The table lists the densities of states near the Fermi level of 10 crystals that contain iridium, calculated with HSE06 in the unnamed plane-wave code. A relaxation with r2SCAN precedes these calculations and supplies the crystal structures. We take the mean atomic mass from the formula, not from the calculations.

| crystal | mean atomic mass (u) | DOS within 0.2 eV of the Fermi level (states/eV per atom) |
|---|---|---|
| CuPt4Ir (I422) | 172.68 | 0.73 |
| Ir4W (I4/m) | 190.54 | 0.63 |
| TiIrWMo (F-43m) | 129.97 | 0.54 |
| PtIrWMo (Pmmm) | 166.77 | 0.41 |
| Ga4CuIr (I422) | 89.11 | 0.38 |
| IrW (P4/mmm) | 188.03 | 0.32 |
| Al3NiIrRu (P3m1) | 72.15 | 0.31 |
| In2Ir (P4/mmm) | 140.62 | 0.23 |
| Al4CuIr5 (P4/mmm) | 113.26 | 0.17 |
| Al6Cu3Ir (P3m1) | 54.48 | 0.14 |

Crystals with a higher density of states near the Fermi level mostly have a higher mean atomic mass as well. The tendency does not hold between TiIrWMo and IrW: the density of states near the Fermi level is 0.54 states/eV per atom for TiIrWMo and 0.32 states/eV per atom for IrW, but the mean atomic mass is 129.97 u for TiIrWMo and 188.03 u for IrW, so TiIrWMo has the lower mean atomic mass. For the 3 crystals that contain aluminium, the mean density of states near the Fermi level comes to 0.21 states/eV per atom. The remaining crystals average 0.46 states/eV per atom.

Calculations of this kind do not show whether all of these crystals can be made, and some of them exist only on paper.